## Calculated volume per atom, density and Young's modulus of crystals that contain phosphorus

The table collects the calculated volume per atom, density and Young's modulus of 13 crystals that contain phosphorus, obtained with PET-OMat-S as implemented in UPET 0.3.1.

```
crystal       structure  volume per atom (Å³)  density (g/cm³)  Young's modulus (GPa)
TaNbAsP              Cm                  16.9             9.34                 254.06
TaNbSbAs2P           Cm                  19.2             8.30                 181.19
LuScBiP          P2_1/m                  23.9             7.99                  61.33
ZrAsP            Pmc2_1                  18.1             6.03                 182.39
FeNiP4             P2/m                  13.1             5.04                 244.40
In4SbAsP2            Pm                  29.7             5.02                  64.42
GaIn4As3P2         Imm2                  27.1             5.01                  76.18
AlIn3B2Sb3P3       P31m                  24.1             4.89                  55.83
AlIn3As2P2           Pm                  26.3             4.60                  78.61
Al2In2As3P         Pmm2                  25.6             4.38                  82.57
Al5GaSb5P            Pm                  28.4             4.11                  74.87
Cs4Sb3P3             Cm                  45.3             3.62                  11.35
Al3As2P              Cc                  22.6             3.21                 104.45
```

- The Young's modulus is highest for TaNbAsP (254.06 GPa) and lowest for Cs4Sb3P3 (11.35 GPa).
- In most cases, the Young's modulus is lower where the volume per atom is larger.
- One deviation is seen for GaIn4As3P2 compared with LuScBiP: the volume per atom is larger for GaIn4As3P2 (27.1 Å³) than for LuScBiP (23.9 Å³), whereas the Young's modulus of GaIn4As3P2 (76.18 GPa) is higher than that of LuScBiP (61.33 GPa).
- When the table is divided into the 5 crystals that contain indium and the others, mean Young's moduli of 71.52 GPa and 139.25 GPa are found, respectively.